Listed below are 7 crystals that contain sodium with their minimum optical phonon frequency and mean nearest-neighbour distance, each worked out in SIESTA with PBEsol+D3.

<table>
<tr><th>crystal</th><th>structure</th><th>min. optical phonon at Γ (cm⁻¹)</th><th>mean nearest-neighbour distance (Å)</th></tr>
<tr><td>NaIO4</td><td>I4_1/a</td><td>97.2</td><td>1.9477</td></tr>
<tr><td>CsNaGeBr6</td><td>F-43m</td><td>-35.3</td><td>2.6960</td></tr>
<tr><td>BaNa3LuSe4</td><td>P-43m</td><td>20.5</td><td>2.7850</td></tr>
<tr><td>NaAgBr2</td><td>R-3m</td><td>69.7</td><td>2.8592</td></tr>
<tr><td>CsNa2P</td><td>Heusler</td><td>83.9</td><td>3.2435</td></tr>
<tr><td>CsNa2As</td><td>Heusler</td><td>60.5</td><td>3.3088</td></tr>
<tr><td>CsNa2Bi</td><td>Heusler</td><td>53.6</td><td>3.4948</td></tr>
</table>

The mean nearest-neighbour distance ranges from 1.9477 Å for NaIO4 up to 3.4948 Å for CsNa2Bi. Knowing the mean nearest-neighbour distance of a crystal here tells you little about its minimum optical phonon frequency.

If you see a negative frequency in this phonon table, read it as an imaginary frequency. It means the structure cannot stay stable in this form.